The table lists substitution energy, distance to the site's neighbours and change in volume per atom for 13 gold-doped crystals, calculated with PBEsol in Quantum ESPRESSO.

```
crystal    crystal structure                                                                defect  substitution energy (eV)  mean distance to neighbours (Å)  change in volume (%)
Al8CdCu3                Cmmm                                            Au-doped, cell of 24 atoms                    −0.798                             2.59                  1.82
Ta                       bcc                                            Au-doped, cell of 32 atoms                    −0.385                             2.86                 −0.26
PtIr                    Pmmn                                            Au-doped, cell of 32 atoms                     0.735                             2.77                  0.40
Al4CoNi3              P4/mmm                                            Au-doped, cell of 32 atoms                     0.961                             2.59                  2.56
Sr2PdO3                 Immm                                            Au-doped, cell of 30 atoms                     1.033                             2.05                  1.04
Nb3Pt                  Pm-3n                                            Au-doped, cell of 32 atoms                     1.178                             2.89                  0.37
WMo7                   Im-3m                                            Au-doped, cell of 32 atoms                     1.302                             2.78                  0.28
FeCo               CsCl type                                            Au-doped, cell of 32 atoms                     1.309                             2.54                  2.11
CdTe                   I-4m2  Au-doped, +0.75% biaxial strain in the (001) plane, cell of 32 atoms                     1.380                             2.71                 −0.88
ZnPdP4                    Pc                                            Au-doped, cell of 24 atoms                     1.416                             2.58                  1.78
Ti5Pd3Si8                 Pm                                            Au-doped, cell of 32 atoms                     1.563                             2.65                  0.94
CoSi2               fluorite                                            Au-doped, cell of 24 atoms                     1.919                             2.50                  4.08
BeF2                  P6_222                                            Au-doped, cell of 27 atoms                     8.283                             2.10                  0.67
```

On the whole, distance to the site's neighbours decreases as change in volume per atom increases. Entries with a larger change in volume per atom mostly show a smaller distance to the site's neighbours. The tendency does not hold for Au-doped Al4CoNi3 compared with Au-doped BeF2. Although the change in volume per atom of Au-doped Al4CoNi3 is larger (2.56 % against 0.67 %), its distance to the site's neighbours, 2.59 Å, is larger than the 2.10 Å of Au-doped BeF2. Au-doped Nb3Pt and Au-doped CdTe also run counter to the tendency. Of the two, Au-doped Nb3Pt has the larger change in volume per atom (0.37 % versus −0.88 %), while its distance to the site's neighbours is larger (2.89 Å versus 2.71 Å). Defect energies are for neutral defects and for atoms exchanged with the pure elements.